## Crystals of space group I4_1/amd: calculated elastic constant C13 and density

Calculations with MACE-MPA-0 in MACE provided the elastic constant C13 and density of 18 crystals of space group I4_1/amd, which are listed in the table below.

| crystal | C13 (GPa) | density (g/cm³) |
|---|---|---|
| MoB2 | 174.8 | 7.494 |
| CoRuSi4 | 162.0 | 5.391 |
| CoPdSi4 | 137.8 | 5.329 |
| CoPtSi4 | 137.2 | 6.958 |
| WMoSi4 | 129.3 | 8.018 |
| VWSi4 | 125.0 | 7.298 |
| LuTaO4 | 88.6 | 8.095 |
| YBiO4 | 79.2 | 6.173 |
| NbBS4 | 73.7 | 3.615 |
| HfSiS4 | 71.8 | 4.381 |
| MgWO4 | 70.1 | 5.631 |
| MgMoO4 | 60.8 | 3.895 |
| NaLuO2 | 57.6 | 7.341 |
| CaLi4N2 | 30.3 | 1.773 |
| Li4PbN2 | 29.8 | 4.555 |
| NaReO4 | 28.9 | 4.312 |
| SrLi4N2 | 22.7 | 2.444 |
| BaLi4N2 | 20.5 | 3.018 |

With 174.8 GPa, the elastic constant C13 of MoB2 is the highest in the table. That of BaLi4N2, 20.5 GPa, is the lowest. The table shows a tendency for the elastic constant C13 to be higher in crystals whose density is higher. NaLuO2 and CoPdSi4 run against this tendency. NaLuO2 has the higher density of the two (7.341 g/cm³ and 5.329 g/cm³), while its elastic constant C13 is lower (57.6 GPa and 137.8 GPa). Splitting the table by whether the crystals contain cobalt gives a mean elastic constant C13 of 145.7 GPa for those 3 and 70.9 GPa for the rest.